### Calculated change in volume per atom and maximum atomic spin moment of nickel-doped crystals that contain sulfur

The table below lists the change in volume per atom and maximum atomic spin moment of 6 nickel-doped crystals that contain sulfur, all calculated with r2SCAN in the unnamed code.

```
crystal	crystal structure	defect	change in volume (%)	max. spin moment of an atom (μB)
CuInS2	I-42d	Ni-doped, cell of 40 atoms	-2.064	1.35
CdS	wurtzite	Ni-doped, cell of 36 atoms	-1.925	1.42
Cu2ZnSnS4	I-4	Ni-doped, cell of 32 atoms	-0.999	1.12
SnS	Pnma	Ni-doped, cell of 32 atoms	-0.747	1.33
PbS	rock salt	Ni-doped, cell of 32 atoms	-0.586	1.39
ZnS	P6_3mc	Ni-doped, cell of 36 atoms	-0.537	1.38
```

Comparing maximum atomic spin moment with change in volume per atom across the table reveals no clear pattern. The change in volume per atom spans from -2.064 % for Ni-doped CuInS2 up to -0.537 % for Ni-doped ZnS.